For 9 crystals that contain aluminium, the band gaps were calculated at the LDA level using SIESTA 5.4.2. The results are collected in the following table. Before the calculations, each structure was relaxed using r2SCAN. The mean atomic mass is not a result of the calculations. It follows directly from the chemical formula.

| crystal | mean atomic mass (u) | band gap (eV) |
|---|---|---|
| Sc3AlGa2N6 (Cm) | 32.11 | 2.177 |
| Al4Ga2Sb5As (Cm) | 77.59 | 0.424 |
| Al2GaAs3 (P3m1) | 58.08 | 1.041 |
| Al5Ga3In4As6P6 (P1) | 59.95 | 0.637 |
| Al3Cu2 (P-3m1) | 41.61 | 0.000 |
| Al2GaInN4 (I-4) | 36.82 | 2.291 |
| Al2GaN3 (P4/nmm) | 27.62 | 2.166 |
| Al5In3P8 (P3m1) | 45.45 | 1.117 |
| TiNbAl2Ru (I4mm) | 59.16 | 0.000 |

With mean atomic mass values of 58.08 u and 59.16 u, Al2GaAs3 and TiNbAl2Ru are almost equal in this respect. Their band gaps, 1.041 eV and 0.000 eV, differ clearly. A higher mean atomic mass mostly goes with a smaller band gap in this table. Compare Al5Ga3In4As6P6 and Al3Cu2: the mean atomic mass is 59.95 u for Al5Ga3In4As6P6 and 41.61 u for Al3Cu2, so Al5Ga3In4As6P6 has the higher mean atomic mass. Its band gap, however, is larger: 0.637 eV against 0.000 eV. Of the crystals in the table, 3 contain nitrogen. Their mean band gap is 2.211 eV, against 0.536 eV for the others.

The band gaps from LDA are usually below the measured ones. Calculations of this kind do not show whether all of these crystals can be made. Some of them exist only on paper.